Results for crystals that contain rhodium: formation energy and entropy at 298 K

Below are 8 crystals that contain rhodium with their formation energy and entropy at 298 K. The values come from calculations with PET-OMAD-S, run in UPET 0.3.1.

```
crystal    structure  formation energy (eV/atom)  entropy at 298 K (J/(K·mol of atoms))
Sc3AuRh2       P-3m1                       −0.90                                     38
Sc4AgRh3       Im-3m                       −0.80                                     34
AlCuRh2       P4/mmm                       −0.52                                     29
YRh        CsCl type                       −0.82                                     39
LiMgRhSn       F-43m                       −0.56                                     30
Al3Rh     Cu3Au type                       −0.49                                     28
CaRh2P2       I4/mmm                       −1.05                                     27
Al4Rh3Ir       Im-3m                       −1.06                                     26
```

The entropy at 298 K does not follow the formation energy in any clear way. The formation energy ranges from −1.06 eV/atom for Al4Rh3Ir to −0.49 eV/atom for Al3Rh.